Here are 9 crystals of the Cu3Au type. For each one the table gives the volume per atom, elastic constant C11, elastic constant C44 and elastic constant C12. These are calculated values, from MACE-MPA-0 runs in MACE.

```
crystal  volume per atom (Å³)  C11 (GPa)  C44 (GPa)  C12 (GPa)
NiPt3                    14.6     311.57      95.11        205
PtIr3                    14.6     565.47     196.77        282
AlCo3                    11.3     185.43     104.67        152
Cs3Sr                    96.0       4.72       2.44          3
GaFe3                    12.3     161.69      96.29        132
Al3Ni                    13.8     181.26      26.35         85
Rb3Sr                    81.3       4.49       2.06          3
K3Sr                     68.4       5.57       2.46          3
VFe3                     11.1      86.55     106.88        104
```

Of all the crystals here, Cs3Sr has the largest volume per atom: 96.0 Å³. At the other end sits VFe3, with 11.1 Å³. Crystals with a higher elastic constant C44 tend to have a smaller volume per atom. The rule is not strict. Compare PtIr3 and GaFe3. PtIr3 has the higher elastic constant C44, 196.77 GPa against 96.29 GPa. But its volume per atom, 14.6 Å³, is larger than the 12.3 Å³ of GaFe3.